# Computed mean nearest-neighbour distance, surface energy and electron affinity for films with (11-20) faces

Collected here are the mean nearest-neighbour distance, surface energy and electron affinity of 14 films with (11-20) faces. None of the values is taken from experiment, since each was obtained in a PBEsol calculation with the unnamed plane-wave code.

\begin{tabular}{lrrrrr}
\hline
crystal & crystal structure & film & mean nearest-neighbour distance (Å) & surface energy (J/m²) & electron affinity (eV) \\
\hline
ScZnAlO4(11-20) & R3m & 8.0 Å & 1.889 & 1.24 & 2.816 \\
AlGaIn3Sb5(11-20) & R3m & 6.8 Å & 2.737 & 0.49 & 4.597 \\
ZnHgSeS(11-20) & P3m1 & 6.1 Å & 2.382 & 0.25 & 4.203 \\
Y3AlN4(11-20) & R-3m & 5.0 Å & 2.154 & 2.39 & 2.905 \\
Al2O3(11-20) & R3m & 6.0 Å & 1.779 & 1.22 & 2.677 \\
GaInBiAs(11-20) & R3m & 6.6 Å & 2.565 & 0.48 & 4.426 \\
GaIn2P3(11-20) & P3m1 & 4.1 Å & 2.390 & 0.57 & 3.724 \\
AlInSbAs(11-20) & P3m1 & 8.6 Å & 2.538 & 0.51 & 3.908 \\
GaN(11-20) & wurtzite & 14.3 Å & 1.913 & 1.87 & 4.115 \\
Al3In2Sb5(11-20) & R3m & 4.5 Å & 2.658 & 0.45 & 3.764 \\
MgTe(11-20) & NiAs type & 10.5 Å & 2.852 & 0.52 & 4.202 \\
YAlO3(11-20) & R-3c & 7.9 Å & 1.928 & 1.43 & 2.493 \\
CdPbTe2(11-20) & R-3m & 6.7 Å & 2.912 & 0.44 & 4.539 \\
In2AsN(11-20) & P3m1 & 7.7 Å & 2.234 & 0.29 & 4.556 \\
\hline
\end{tabular}

The electron affinity spans a range from 2.493 eV for YAlO3(11-20) up to 4.597 eV for AlGaIn3Sb5(11-20). On the whole, the surface energy is lower where the electron affinity is larger, even if not every pair of crystals follows this pattern. An exception to the trend appears when AlGaIn3Sb5(11-20) is compared with ZnHgSeS(11-20). The electron affinity of AlGaIn3Sb5(11-20), 4.597 eV, is larger than that of ZnHgSeS(11-20), 4.203 eV, and still its surface energy is higher, 0.49 J/m² against 0.25 J/m². The 3 crystals that contain oxygen have a mean electron affinity of 2.662 eV, while the remaining crystals average 4.085 eV.